Calculations with PBEsol in the unnamed plane-wave code give the mean nearest-neighbour distance, density and formation energy of the 10 crystals of three elements listed in the table below.

| crystal | structure | mean nearest-neighbour distance (Å) | density (g/cm³) | formation energy (eV/atom) |
|---|---|---|---|---|
| PtIrW2 | Pmm2 | 2.728 | 21.095 | -0.3086 |
| Ta5Sb3As | Cm | 2.721 | 12.541 | -0.2913 |
| Cu2AgPt | P2 | 2.640 | 13.034 | 0.0023 |
| VRuGe2 | Heusler | 2.626 | 8.858 | -0.1752 |
| Y6Al2O | Fm-3m | 2.559 | 4.744 | -0.8556 |
| NiCu2Pt | F-43m | 2.511 | 12.981 | -0.0017 |
| Ga2CO | R3m | 1.965 | 5.637 | -0.4727 |
| TiMoN2 | R3m | 1.944 | 6.075 | -0.8866 |
| CsP4F13 | I-4 | 1.738 | 2.592 | -2.4173 |
| MnSeO4 | Cmcm | 1.729 | 4.207 | -0.9432 |

As a broad tendency, the crystals with the higher formation energy are also those with the higher density, but the tendency admits exceptions. VRuGe2 is an exception: its formation energy is higher than that of PtIrW2 (-0.1752 eV/atom against -0.3086 eV/atom), yet its density is lower, 8.858 g/cm³ against 21.095 g/cm³. The 3 crystals that contain platinum have a mean formation energy of -0.1027 eV/atom, the others one of -0.8631 eV/atom. The highest formation energy in the table belongs to Cu2AgPt (0.0023 eV/atom), the lowest to CsP4F13 (-2.4173 eV/atom).